**Band gap, mean nearest-neighbour distance and density of crystals of space group P-1**

The band gap, mean nearest-neighbour distance and density in this table were calculated for 10 crystals of space group P-1 with PBEsol. The calculations were run in Quantum ESPRESSO.

| crystal | band gap (eV) | mean nearest-neighbour distance (Å) | density (g/cm³) |
|---|---|---|---|
| ZrTiSi4 | 0.000 | 2.505 | 4.58 |
| K4PbO4 | 1.829 | 2.334 | 3.85 |
| Al2Fe3Si3 | 0.231 | 2.286 | 5.31 |
| HfCuF6 | 0.000 | 1.991 | 4.70 |
| Zn2PHS5 | 2.167 | 1.960 | 3.04 |
| Hf2TiVO8 | 0.000 | 1.950 | 7.23 |
| Hf2SiGeO8 | 2.856 | 1.856 | 7.84 |
| CaC2 | 1.219 | 1.690 | 2.30 |
| LaB2BrO4 | 3.715 | 1.679 | 4.56 |
| LaB2ClO4 | 4.667 | 1.664 | 4.05 |

Where the mean nearest-neighbour distance is larger, the band gap is mostly smaller. K4PbO4 goes against this trend. Its mean nearest-neighbour distance is larger than that of Hf2TiVO8, 2.334 Å against 1.950 Å. Yet its band gap is larger, 1.829 eV against 0.000 eV.

Zn2PHS5 and CaC2 form a further exception. The mean nearest-neighbour distance of Zn2PHS5 is larger (1.960 Å versus 1.690 Å), while its band gap (2.167 eV) is larger than that of CaC2 (1.219 eV). A similar mean nearest-neighbour distance does not mean a similar band gap here: CaC2 and LaB2ClO4 have mean nearest-neighbour distances of 1.690 Å and 1.664 Å, but band gaps of 1.219 eV and 4.667 eV.

Calculations of this kind do not show whether all of these crystals can be made, and some of them exist only on paper.